The table lists the band gap, ionisation energy and electron affinity of 9 films with (10-10) faces, calculated with PBEsol in GPAW 26.7.0 with local orbitals.

```
crystal          crystal structure             film  band gap (eV)  ionisation energy (eV)  electron affinity (eV)
BaCl2(10-10)                 P-62m           13.9 Å          4.597                     6.9                     2.3
SiC(10-10)                  P6_3mc  8.0 Å, H-capped          2.721                     4.9                     2.2
AgCl(10-10)               wurtzite            3.6 Å          1.862                     5.4                     3.6
CdSe(10-10)               wurtzite           11.2 Å          1.176                     5.7                     4.6
HgSe(10-10)               wurtzite            3.8 Å          0.991                     5.2                     4.2
Pb6SeS5(10-10)               P-3m1            7.3 Å          0.857                     5.0                     4.1
ZnO(10-10)                wurtzite           14.0 Å          0.798                     5.9                     5.1
PtTe2(10-10)             CdI2 type            3.5 Å          0.434                     4.7                     4.2
Sn3Te2Se(10-10)              P-3m1            7.6 Å          0.416                     4.7                     4.3
```

- Crystals with a larger electron affinity mostly have a smaller band gap.
- CdSe(10-10) and PtTe2(10-10) run counter to this tendency. The electron affinity of CdSe(10-10) (4.6 eV) exceeds that of PtTe2(10-10) (4.2 eV), whereas the band gap of CdSe(10-10) (1.176 eV) is larger than that of PtTe2(10-10) (0.434 eV).
- Likewise, the band gap of ZnO(10-10) is larger than that of Sn3Te2Se(10-10) (0.798 eV against 0.416 eV), even though ZnO(10-10) has the larger electron affinity, 5.1 eV against 4.3 eV.
- Of all entries, ZnO(10-10) has the largest electron affinity (5.1 eV) and SiC(10-10) the smallest electron affinity (2.2 eV).